**A table of crystals of space group Fm-3m and their density, formation energy, volume per atom and minimum direct gap**

We calculated the density, formation energy, volume per atom and minimum direct gap for 14 crystals of space group Fm-3m with r2SCAN in VASP 6.6.1, and the results are listed below.

```
crystal    density (g/cm³)  formation energy (eV/atom)  volume per atom (Å³)  minimum direct gap (eV)
K2SnI6                4.05                     −1.1138                43.631                      0.3
Tl2SnBr6              5.70                     −1.0245                32.617                      1.5
Ag2PtCl6              5.01                     −0.4940                22.960                      1.7
NaTlCl3               3.30                     −1.2059                33.625                      1.7
LiTl2SbI6             5.31                     −0.7870                40.641                      2.4
Rb2LiSbI6             4.17                     −1.2390                42.303                      2.4
Rb2TiCl6              2.88                     −2.1083                27.615                      2.5
Ba2CaMoO6             5.67                     −2.9912                14.831                      2.5
Tl2SnCl6              4.91                     −1.2336                27.794                      3.0
K2WSnO6               6.23                     −2.1926                12.710                      3.4
K3LaI6                3.14                     −1.7637                53.853                      3.8
BaSrHf2O6             7.96                     −3.7334                14.144                      4.3
Rb3BiCl6              2.95                     −1.7742                38.124                      4.4
Tl2SnF6               6.58                     −2.4313                18.000                      4.9
```

The formation energy and the minimum direct gap tend to move in opposite directions: where the formation energy is higher, the minimum direct gap is mostly smaller. The trend is not followed by Rb3BiCl6 and Ba2CaMoO6. The formation energy of Rb3BiCl6 is higher (−1.7742 eV/atom, against −2.9912 eV/atom for Ba2CaMoO6), while the minimum direct gap of Rb3BiCl6, at 4.4 eV, is larger than the 2.5 eV of Ba2CaMoO6. We find the same kind of exception for Ag2PtCl6 and K2SnI6. With −0.4940 eV/atom, Ag2PtCl6 has the higher formation energy, while K2SnI6 has −1.1138 eV/atom. The minimum direct gap of Ag2PtCl6, however, is larger: 1.7 eV against 0.3 eV for K2SnI6.